# Calculated density, volume per atom and Young's modulus of crystals that contain lanthanum

Calculated values of the density, volume per atom and Young's modulus are reported here for 16 crystals that contain lanthanum. All calculations used SevenNet-l3i5 as implemented in SevenNet 0.13.0.

| crystal | structure | density (g/cm³) | volume per atom (Å³) | Young's modulus (GPa) |
|---|---|---|---|---|
| LaH2 | fluorite | 5.176 | 15.07 | 39 |
| La2CdCu2 | Cmmm | 7.014 | 24.49 | 37 |
| La4BiSb | Cmmm | 7.264 | 33.77 | 42 |
| La2MnSiO6 | P-1 | 6.321 | 12.00 | 122 |
| LaScBe2O5 | Cc | 4.556 | 11.41 | 132 |
| La2LuScO6 | P-6m2 | 6.261 | 15.75 | 148 |
| La2TiPbO6 | R-3 | 6.756 | 15.46 | 96 |
| La3TiAl2O9 | P4/mmm | 6.345 | 11.56 | 236 |
| LaLu3Zr4O14 | R-3m | 7.027 | 13.46 | 212 |
| LaTaSiGeO8 | I-4m2 | 6.019 | 12.61 | 87 |
| LaScIn6 | P4/mmm | 7.159 | 25.30 | 37 |
| La2YAu3O6 | C2/m | 7.733 | 18.85 | 56 |
| Ba3LaSi8 | Cmmm | 4.405 | 24.36 | 50 |
| La2AlGaO6 | P4/mmm | 6.776 | 11.53 | 263 |
| LaTiAl2O6 | P-3m1 | 4.829 | 11.58 | 151 |
| LaAuO3 | cubic perovskite | 8.883 | 14.35 | 118 |

The 3 crystals that contain aluminium have a mean Young's modulus of 217 GPa, compared with 90 GPa for the rest. Crystals with a higher Young's modulus tend to have a smaller volume per atom. The tendency does not hold for La2LuScO6 compared with LaTaSiGeO8. Although the Young's modulus of La2LuScO6 is higher, 148 GPa as opposed to 87 GPa, its volume per atom of 15.75 Å³ is larger than the 12.61 Å³ of LaTaSiGeO8. A further exception concerns LaLu3Zr4O14 and LaScBe2O5. LaLu3Zr4O14 has the higher Young's modulus (212 GPa against 132 GPa), yet its volume per atom (13.46 Å³) is larger than that of LaScBe2O5 (11.41 Å³).